A comparison of crystals that contain oxygen by band gap and density

In the table I have put together the band gap and density of 11 crystals that contain oxygen. I calculated every value myself in Quantum ESPRESSO at the PBE level. The band gaps in this report come from PBE, which usually gives smaller values than measurements do.

| crystal | structure | band gap (eV) | density (g/cm³) |
|---|---|---|---|
| TiSi3O8 | C2 | 4.378 | 2.06 |
| SiGeO4 | P6_3 | 4.225 | 2.68 |
| CO2 | P3_221 | 6.129 | 3.30 |
| ZrO2 | I4_1/amd | 3.910 | 4.68 |
| LaCuSO | P-6m2 | 0.146 | 5.07 |
| LaSO | Cmce | 1.457 | 5.25 |
| BaSb2O6 | P-31m | 2.838 | 5.34 |
| LaAgTeO | P3m1 | 0.000 | 6.14 |
| Ag6AsNO8 | P23 | 0.000 | 6.32 |
| MoPb2O5 | C2/m | 3.002 | 6.59 |
| Sr2RuPbO6 | C2/m | 0.000 | 7.01 |

The band gap and the density mostly move in opposite directions: when the band gap is larger, the density is usually lower. An example that breaks the pattern is MoPb2O5 compared with LaCuSO. Its band gap (3.002 eV) is larger than that of LaCuSO (0.146 eV), and still its density (6.59 g/cm³) is higher than the 5.07 g/cm³ of LaCuSO.